## Calculated volume per atom and density of crystals with the rock-salt structure

Using the unnamed code at the PBEsol+D4 level, I obtained the volume per atom and density for 7 crystals with the rock-salt structure, as tabulated below. The mean atomic mass is taken from the formula of each crystal and does not come from the computations.

| crystal | volume per atom (Å³) | density (g/cm³) | mean atomic mass (u) |
|---|---|---|---|
| HfC | 12.13 | 13.0 | 95 |
| ZrC | 12.62 | 6.8 | 52 |
| LaSb | 32.97 | 6.6 | 130 |
| LaP | 26.28 | 5.4 | 85 |
| TiC | 9.79 | 5.1 | 30 |
| BaS | 31.21 | 4.5 | 85 |
| MgO | 9.26 | 3.6 | 20 |

As a rule, though not without exceptions, the crystals with a larger volume per atom are also those whose mean atomic mass is higher. An exception: LaP has a larger volume per atom than HfC (26.28 Å³ against 12.13 Å³), yet its mean atomic mass of 85 u is lower than the 95 u of HfC. At the upper end of the volume per atom values lies LaSb with 32.97 Å³. At the lower end lies MgO with 9.26 Å³. I find a mean volume per atom of 11.51 Å³ for the 3 crystals that contain carbon, and of 24.93 Å³ for all others.